# Calculated volume per atom, density and formation energy for crystals of space group R32

This file covers 8 crystals of space group R32. Their volume per atom, density and formation energy are results of calculations with PBEsol in GPAW 26.7.0, not measured values. The mean atomic mass is determined by the formula and is therefore independent of the method used.

| crystal | volume per atom (Å³) | density (g/cm³) | formation energy (eV/atom) | mean atomic mass (u) |
|---|---|---|---|---|
| CaHfAl2O6 | 9.83 | 6.2 | −3.1126 | 36.85 |
| SrHfAl2O6 | 10.21 | 6.8 | −3.0559 | 41.61 |
| MgHfAl2O6 | 9.44 | 6.2 | −3.0066 | 35.28 |
| BaHfAl2O6 | 10.82 | 7.1 | −2.9266 | 46.58 |
| Nb3Pt2Mo3 | 16.04 | 12.4 | −0.2834 | 119.59 |
| Zr3Nb3Hg2 | 19.43 | 10.2 | −0.0842 | 119.20 |
| W5Mo3 | 15.81 | 15.8 | 0.0856 | 150.88 |
| Au5As | 17.49 | 16.8 | 0.0890 | 176.63 |

Values of the volume per atom lie between 9.44 Å³, for MgHfAl2O6, and 19.43 Å³, for Zr3Nb3Hg2. Across the table, the mean atomic mass mostly rises with the volume per atom, though not in every case. One case that departs from this is Zr3Nb3Hg2, whose volume per atom of 19.43 Å³ exceeds the 15.81 Å³ of W5Mo3, while its mean atomic mass of 119.20 u is lower than the 150.88 u of W5Mo3. The series MgHfAl2O6 9.44 Å³, CaHfAl2O6 9.83 Å³, SrHfAl2O6 10.21 Å³, BaHfAl2O6 10.82 Å³ shows the volume per atom increasing with each substitution further down the group. For the 4 crystals that contain oxygen, the volume per atom averages 10.07 Å³. The other crystals average 17.19 Å³.